For 13 crystals that contain cadmium, we calculated the transverse speed of sound, maximum zone-centre phonon frequency without LO shift and Young's modulus with Stillinger-Weber in LAMMPS, and the results are collected below.

\begin{tabular}{lrrrr}
\hline
crystal & structure & transverse speed of sound (km/s) & max. phonon at Γ, no LO shift (cm⁻¹) & Young's modulus (GPa) \\
\hline
Cd2HgSe2S & Imm2 & 2.14 & 353 & 75 \\
Cd3SeS2 & P3m1 & 2.70 & 372 & 93 \\
Zn3Cd4S7 & Imm2 & 2.81 & 456 & 92 \\
ZnCdHgTe3 & Cm & 1.64 & 259 & 47 \\
Cd7Se2S5 & I-4m2 & 2.73 & 380 & 94 \\
CdZnS2 & R3m & 2.91 & 448 & 99 \\
Cd2Hg3Te3Se2 & Imm2 & 1.60 & 230 & 49 \\
Zn2Cd3Se2S3 & R3m & 2.78 & 425 & 97 \\
Cd2HgSe2S & I-4m2 & 2.15 & 367 & 74 \\
CdHg4Te5 & Imm2 & 1.42 & 192 & 41 \\
Cd5HgTe3S3 & P3m1 & 2.02 & 347 & 62 \\
Cd2Hg5S7 & R3m & 2.04 & 369 & 75 \\
Cd4HgSe2S3 & R3m & 2.41 & 370 & 84 \\
\hline
\end{tabular}

A higher Young's modulus tends to go with a higher transverse speed of sound, although not in every case. Comparing Cd7Se2S5 and Zn3Cd4S7 shows an exception. The Young's modulus is higher for Cd7Se2S5 (94 GPa) than for Zn3Cd4S7 (92 GPa). The transverse speed of sound, however, is lower for Cd7Se2S5 (2.73 km/s) than for Zn3Cd4S7 (2.81 km/s). The Young's modulus ranges from 41 GPa for CdHg4Te5 up to 99 GPa for CdZnS2. Of the crystals in the table, 10 contain sulfur. Their mean Young's modulus is 84 GPa, while that of the others is 46 GPa.